# The maximum gap near the Fermi level and maximum atomic spin moment of point defects in crystals that contain oxygen, as calculated

Below are the maximum gap near the Fermi level and maximum atomic spin moment of 7 point defects in crystals that contain oxygen, all calculated with r2SCAN+D4 in VASP. These calculations start from structures that had already been relaxed with PBEsol.

| crystal | crystal structure | defect | max. gap near the Fermi level (eV) | max. spin moment of an atom (μB) |
|---|---|---|---|---|
| MgZnO2 | P4/mmm | Cu-doped, −1.5% biaxial strain in the (001) plane, cell of 32 atoms | 0.769 | 0.63 |
| SiO2 | Ima2 | 6.25% N | 3.818 | 0.57 |
| LiAlO2 | R-3m | F interstitial, −0.75% biaxial strain in the (0001) plane, cell of 29 atoms | 5.187 | 0.46 |
| In2CdO4 | spinel | Cd vacancy, cell of 27 atoms | 1.115 | 0.42 |
| Mg3Zn4O7 | R3m | Zn vacancy (site 1 of 4), cell of 41 atoms | 1.762 | 0.36 |
| MgO | rock salt | As-doped, cell of 32 atoms | 3.412 | 0.33 |
| AlBiO3 | R3c | Al vacancy, cell of 39 atoms | 2.925 | 0.07 |

In terms of maximum gap near the Fermi level, the range runs from 0.769 eV for Cu-doped MgZnO2 up to 5.187 eV for the F interstitial in LiAlO2. No clear link shows up between the maximum gap near the Fermi level and the maximum atomic spin moment in this set.